# Calculated density and mean nearest-neighbour distance of crystals of two elements

Using the unnamed code, r2SCAN+rVV10 calculations were carried out for 15 crystals of two elements. The table holds their calculated density and mean nearest-neighbour distance. Mean atomic masses were taken from the chemical formulas, not from the calculations.

| crystal | structure | density (g/cm³) | mean atomic mass (u) | mean nearest-neighbour distance (Å) |
|---|---|---|---|---|
| CaB6 | Pm-3m | 2.5 | 14.99 | 1.861 |
| TiS2 | R-3m | 2.9 | 37.33 | 2.419 |
| Si3Ge | R3m | 3.2 | 39.22 | 2.362 |
| GeO2 | P6_222 | 3.6 | 34.88 | 1.726 |
| FeBr3 | R-3 | 4.5 | 73.89 | 2.535 |
| CdS | zinc blende | 4.8 | 72.23 | 2.533 |
| Ti5Nb | P-62m | 5.3 | 55.37 | 2.891 |
| ZrO2 | rutile | 5.3 | 41.07 | 2.099 |
| CrTe2 | P-3m1 | 6.5 | 102.40 | 2.698 |
| TaS2 | CdI2 type | 6.9 | 81.69 | 2.467 |
| PbSe | C2/m | 7.5 | 143.09 | 2.803 |
| Nb3Co | Pm-3n | 8.7 | 84.41 | 2.596 |
| Ag3Au | Cu3Au type | 12.7 | 130.15 | 2.884 |
| Au5Sn | R32 | 16.9 | 183.93 | 2.915 |
| Ir4W | I4/m | 22.0 | 190.54 | 2.696 |

Crystals with a higher density mostly had a higher mean atomic mass as well. Against this, ZrO2 had a higher density than FeBr3 (5.3 g/cm³ and 4.5 g/cm³), while its mean atomic mass was lower (41.07 u and 73.89 u).

Despite heavier atoms, FeBr3 fell below ZrO2 in density. The larger volume per atom of FeBr3, 27.078 Å³ against 12.785 Å³, explained this, as density is the mean atomic mass over the volume per atom. Across the table, the density ranged from 2.5 g/cm³ for CaB6 to 22.0 g/cm³ for Ir4W.